## Computed distance to the site's neighbours and change in volume per atom across point defects in crystals that contain tin

The table lists distance to the site's neighbours and change in volume per atom for 7 point defects in crystals that contain tin, calculated with PET-MAD-S 1.6 in UPET 0.3.1.

| crystal | crystal structure | defect | mean distance to neighbours (Å) | change in volume (%) |
|---|---|---|---|---|
| Rb2SnBr6 | Fm-3m | K-doped, cell of 36 atoms | 3.768 | -0.44 |
| Cu3Au3Sn2 | Amm2 | 8.33% Ag | 2.912 | -0.24 |
| Si3GeSn4 | R3m | Sb-doped, +1% biaxial strain in the (0001) plane, cell of 32 atoms | 2.710 | 0.79 |
| SiGe2Sn | Pm | 16.7% As | 2.564 | 1.24 |
| Si3Ge5Sn2 | I-4m2 | Al-doped, cell of 30 atoms | 2.483 | 0.68 |
| Si4Ge5Sn | I-4m2 | Al-doped, cell of 30 atoms | 2.464 | 0.65 |
| Si5GeSnC5 | Cm | Sb-doped, cell of 36 atoms | 2.116 | 2.54 |

The distance to the site's neighbours is largest for K-doped Rb2SnBr6, at 3.768 Å, and smallest for Sb-doped Si5GeSnC5, at 2.116 Å. Sorting by distance to the site's neighbours roughly reverses the order by change in volume per atom: the larger the distance to the site's neighbours, the smaller the change in volume per atom, on the whole. Exceptions exist, among them Sb-doped Si3GeSn4 and Al-doped Si4Ge5Sn. The distance to the site's neighbours of Sb-doped Si3GeSn4 is larger (2.710 Å versus 2.464 Å), while its change in volume per atom is larger (0.79 % versus 0.65 %).